# Elastic constant C12, static permittivity, elastic constant C44 and birefringence of crystals that contain aluminium

Here are 7 crystals that contain aluminium, each with its elastic constant C12, static permittivity, elastic constant C44 and birefringence. The numbers come from calculations with PBEsol, run in Quantum ESPRESSO.

| crystal | structure | C12 (GPa) | static relative permittivity | C44 (GPa) | birefringence, extraordinary less ordinary index |
|---|---|---|---|---|---|
| GaAl3N4 | P-43m | 157.07 | 9 | 170.8 | 0.00 |
| MgAl2GeN4 | I-4 | 144.79 | 9 | 150.1 | -0.01 |
| ScAlGa2N4 | P-42m | 150.25 | 11 | 105.2 | -0.02 |
| ScAlN2 | P3m1 | 126.48 | 12 | 74.2 | 0.00 |
| LiMgAlF6 | P312 | 53.16 | 6 | 61.9 | -0.01 |
| Al3As2P | P3m1 | 49.41 | 11 | 36.7 | 0.00 |
| ScAlN2 | R3m | 110.40 | 11 | 31.6 | -0.06 |

In most cases, the crystals with the higher elastic constant C44 also show the higher elastic constant C12. The tendency does not hold for MgAl2GeN4 and ScAlGa2N4. Of the two, MgAl2GeN4 has the higher elastic constant C44, at 150.1 GPa compared with 105.2 GPa. But its elastic constant C12 of 144.79 GPa is lower than the 150.25 GPa of ScAlGa2N4. Computing a crystal's properties does not show that it can be made. Several of these crystals exist only on paper.